# Table of formation energy, mean nearest-neighbour distance, minimum direct gap and density: crystals of space group Pm that contain tellurium

This table holds the formation energy, mean nearest-neighbour distance, minimum direct gap and density of 9 crystals of space group Pm that contain tellurium, calculated with PBE+D3(BJ) in VASP 6.6.1.

```json
[
  {"crystal": "Sb3AsTe4Se2", "formation energy (eV/atom)": -0.12, "mean nearest-neighbour distance (Å)": 2.8564, "minimum direct gap (eV)": 0.20, "density (g/cm³)": 6.459},
  {"crystal": "Cd3HgTe4", "formation energy (eV/atom)": -0.27, "mean nearest-neighbour distance (Å)": 2.8240, "minimum direct gap (eV)": 0.29, "density (g/cm³)": 6.254},
  {"crystal": "Bi2Sb2TeSe3S2", "formation energy (eV/atom)": -0.32, "mean nearest-neighbour distance (Å)": 2.8169, "minimum direct gap (eV)": 0.22, "density (g/cm³)": 6.638},
  {"crystal": "Bi3SbTe3S3", "formation energy (eV/atom)": -0.32, "mean nearest-neighbour distance (Å)": 2.8944, "minimum direct gap (eV)": 0.36, "density (g/cm³)": 7.048},
  {"crystal": "W3MoTe3Se4S", "formation energy (eV/atom)": -0.43, "mean nearest-neighbour distance (Å)": 2.5502, "minimum direct gap (eV)": 0.82, "density (g/cm³)": 9.010},
  {"crystal": "Ga8Te2Se5S", "formation energy (eV/atom)": -0.49, "mean nearest-neighbour distance (Å)": 2.4686, "minimum direct gap (eV)": 0.57, "density (g/cm³)": 5.016},
  {"crystal": "Al8Te2Se5S", "formation energy (eV/atom)": -0.57, "mean nearest-neighbour distance (Å)": 2.4595, "minimum direct gap (eV)": 0.99, "density (g/cm³)": 3.612},
  {"crystal": "WMo3Te2Se3S3", "formation energy (eV/atom)": -0.65, "mean nearest-neighbour distance (Å)": 2.4835, "minimum direct gap (eV)": 0.79, "density (g/cm³)": 7.351},
  {"crystal": "W3MoTe2S6", "formation energy (eV/atom)": -0.72, "mean nearest-neighbour distance (Å)": 2.4526, "minimum direct gap (eV)": 1.26, "density (g/cm³)": 7.861}
]
```

I get the largest minimum direct gap for W3MoTe2S6, at 1.26 eV, and the smallest minimum direct gap for Sb3AsTe4Se2, at 0.20 eV. On the whole, the minimum direct gap is smaller where the formation energy is higher. One pair that does not fit is Cd3HgTe4 (formation energy -0.27 eV/atom, minimum direct gap 0.29 eV) and Bi2Sb2TeSe3S2 (formation energy -0.32 eV/atom, minimum direct gap 0.22 eV). The formation energy of Cd3HgTe4 is higher, and still its minimum direct gap is larger. I split the table: the 3 crystals that contain antimony average 0.26 eV in minimum direct gap, the remaining ones 0.79 eV.